Here are 8 films with (001) faces with their electron affinity, band gap and surface energy. The values were calculated with PBE, using Quantum ESPRESSO.

```
crystal      crystal structure    film  electron affinity (eV)  band gap (eV)  surface energy (J/m²)
CrO2(001)             P4_2/mnm   5.8 Å                     5.7          0.652                  1.104
Sc5PN4(001)               I4/m   4.8 Å                     3.7          0.554                  0.596
SiO2(001)               rutile   6.7 Å                     4.6          2.332                  2.729
CaO(001)             rock salt  19.4 Å                     1.1          2.959                  0.653
BiS2(001)                 C2/m   4.4 Å                     4.1          1.458                  0.065
NaH(001)             rock salt   7.2 Å                     0.9          3.224                  0.201
AgCl(001)            rock salt   5.6 Å                     4.4          1.398                  0.115
BaO2(001)               I4/mmm   3.5 Å                     1.5          2.745                  0.247
```

- The electron affinity ranges from 0.9 eV for NaH(001) up to 5.7 eV for CrO2(001).
- On the whole, the electron affinity goes down as the band gap goes up: where the band gap is larger, the electron affinity is mostly smaller.
- The tendency does not hold for SiO2(001) and Sc5PN4(001). Although SiO2(001) has a larger band gap (2.332 eV against 0.554 eV), its electron affinity (4.6 eV) is larger than that of Sc5PN4(001) (3.7 eV).